Crystals of space group Fm-3m: calculated minimum optical phonon frequency and degree of spin polarisation near the Fermi level

Calculations with PBEsol in the unnamed code provide the minimum optical phonon frequency and degree of spin polarisation near the Fermi level of the 9 crystals of space group Fm-3m compiled below.

\begin{tabular}{lrr}
\hline
crystal & min. optical phonon at Γ (cm⁻¹) & degree of spin polarisation (\%) \\
\hline
Ba2ScRuO6 & 116 & 43.07 \\
Ni7Au & 105 & 80.37 \\
Ba2RuSnO6 & 52 & 89.98 \\
Rb2OsBr6 & 26 & 98.25 \\
Tl2OsBr6 & -28 & 90.88 \\
K3CeF6 & -108 & 90.61 \\
KBaTi2O6 & -112 & 36.31 \\
La2TiMnO6 & -143 & 95.84 \\
Ca2GaOsO6 & -225 & 7.56 \\
\hline
\end{tabular}

No clear relation between degree of spin polarisation near the Fermi level and minimum optical phonon frequency is apparent in this table. For the 5 crystals that contain oxygen, the degree of spin polarisation near the Fermi level averages 54.55 %. The other crystals average 90.03 %.

The degree of spin polarisation near the Fermi level of Rb2OsBr6, 98.25 %, is the highest degree of spin polarisation near the Fermi level in the set. At the other end lies Ca2GaOsO6, with 7.56 %. Ba2RuSnO6 (89.98 %) and K3CeF6 (90.61 %) are nearly matched in degree of spin polarisation near the Fermi level. Their minimum optical phonon frequency, by contrast, is 52 cm⁻¹ and -108 cm⁻¹, respectively. Imaginary phonon frequencies are listed in the table as negative values. Each such entry indicates that the structure is not stable in this form.